Calculated change in volume per atom and distance to the site's neighbours of point defects in crystals that contain vanadium

We calculated the change in volume per atom and distance to the site's neighbours of 10 point defects in crystals that contain vanadium with PET-OMAD-S, using UPET, and collect the results in the table below.

```
crystal    crystal structure                      defect  change in volume (%)  mean distance to neighbours (Å)
Ti2Ta2VC5               R-3m                      25% Pb                   5.5                             2.61
VMoN2                  P-3m1   P-doped, cell of 36 atoms                   3.1                             2.28
VB2                   P6/mmm  Ta-doped, cell of 24 atoms                   2.5                             2.33
TiVRuC                 P-3m1  Cl-doped, cell of 32 atoms                   2.2                             2.23
V2AlC               P6_3/mmc  Hg-doped, cell of 32 atoms                   1.3                             2.83
V5S4                    I4/m  Br-doped, cell of 27 atoms                   1.3                             2.54
V3Ir                   Pm-3n                    12.5% Pt                   0.2                             2.66
V3CN2                  P-3m1   O-doped, cell of 24 atoms                   0.2                             2.18
V6GaSi                  Pm-3  Cu-doped, cell of 32 atoms                  −0.6                             2.60
NbV2WSi8                Pmmm  Mn-doped, cell of 24 atoms                  −1.2                             2.55
```

The distance to the site's neighbours does not follow the change in volume per atom in any clear way across the table. Of all entries, the distance to the site's neighbours is largest for Hg-doped V2AlC, at 2.83 Å, and smallest for O-doped V3CN2, at 2.18 Å.